With MACE-MPA-0 in MACE, we calculate the distance to the site's neighbours, substitution energy and change in volume per atom of 9 hydrogen-doped crystals that contain oxygen and list them below.

| crystal | crystal structure | defect | mean distance to neighbours (Å) | substitution energy (eV) | change in volume (%) |
|---|---|---|---|---|---|
| Si3Bi2O9 | P6_3/m | H-doped, cell of 28 atoms | 1.656 | 4.66 | -0.61 |
| RuO2 | P4_2/mnm | H-doped, cell of 24 atoms | 1.997 | 2.77 | -0.56 |
| Zr3O | R-3c | H-doped, cell of 32 atoms | 2.311 | 5.28 | -0.31 |
| Al2O3 | R-3c | H-doped, cell of 40 atoms | 1.997 | 6.06 | 0.07 |
| BaTiO3 | R3m | H-doped, cell of 35 atoms | 2.204 | 3.83 | 0.12 |
| In2CO | P3m1 | H-doped, cell of 36 atoms | 2.382 | 3.51 | 0.39 |
| Mg3ZnO4 | R-3m | H-doped, cell of 72 atoms | 2.214 | 5.95 | 0.67 |
| CaO | rock salt | H-doped, cell of 54 atoms | 2.512 | 4.62 | 0.75 |
| Ca2SiO4 | I4/mmm | H-doped, cell of 35 atoms | 1.833 | 5.70 | 0.95 |

We see no clear link between the substitution energy and the distance to the site's neighbours here. For H-doped Si3Bi2O9 and H-doped CaO, the substitution energy is almost equal at 4.66 eV and 4.62 eV, whereas the distance to the site's neighbours comes to 1.656 Å and 2.512 Å. The defects are neutral, and their energies refer to atoms exchanged with the pure elements.